For this screening we calculated the effective electron mass and effective hole mass of 18 crystals of space group P3m1 that contain tellurium using GLLB-SC as implemented in GPAW 26.7.0, and the results are collected in the table. All calculations start from structures relaxed earlier with PBEsol. The mean atomic mass listed for each crystal is fixed by its formula and is not an outcome of the calculations.

| crystal | mean atomic mass (u) | electron mass (mₑ) | hole mass (mₑ) |
|---|---|---|---|
| Ba3Te2Se | 124.4 | 0.5 | 0.799 |
| Pb6Te3Se2S | 151.3 | 0.4 | 0.619 |
| ZnBeTe2 | 82.4 | 0.4 | 0.334 |
| Cd4Pb2Te3Se3 | 123.6 | 0.3 | 0.384 |
| Mg3Te2S | 60.0 | 0.3 | 0.540 |
| Zn5PbTe5Se | 104.3 | 0.2 | 0.317 |
| MgZn5Te3S3 | 69.2 | 0.2 | 0.306 |
| GePb2Te2S | 129.0 | 0.2 | 0.339 |
| MgZnTe2 | 86.2 | 0.2 | 0.362 |
| Mg2Cd4Te3Se3 | 93.2 | 0.1 | 0.344 |
| Zn2Cd2Te2SeS | 90.2 | 0.1 | 0.266 |
| MgCd2Te2Se | 97.2 | 0.1 | 0.290 |
| MgCd3TeSe3 | 90.8 | 0.1 | 0.440 |
| Zn3Te2Se | 88.4 | 0.1 | 0.227 |
| Zn2TeSe | 84.3 | 0.1 | 0.261 |
| ZnCdTe2 | 108.2 | 0.1 | 0.242 |
| MgCdHgTe3 | 120.0 | 0.1 | 0.160 |
| Zn2HgTe3 | 119.0 | 0.1 | 0.137 |

Sorting the table by effective electron mass shows that the effective hole mass mostly increases along with it, in the sense that a larger effective electron mass tends to go with a larger effective hole mass. Compare MgZn5Te3S3 with MgCd3TeSe3: the effective electron mass is larger for MgZn5Te3S3 (0.2 mₑ against 0.1 mₑ), while the effective hole mass is smaller (0.306 mₑ against 0.440 mₑ).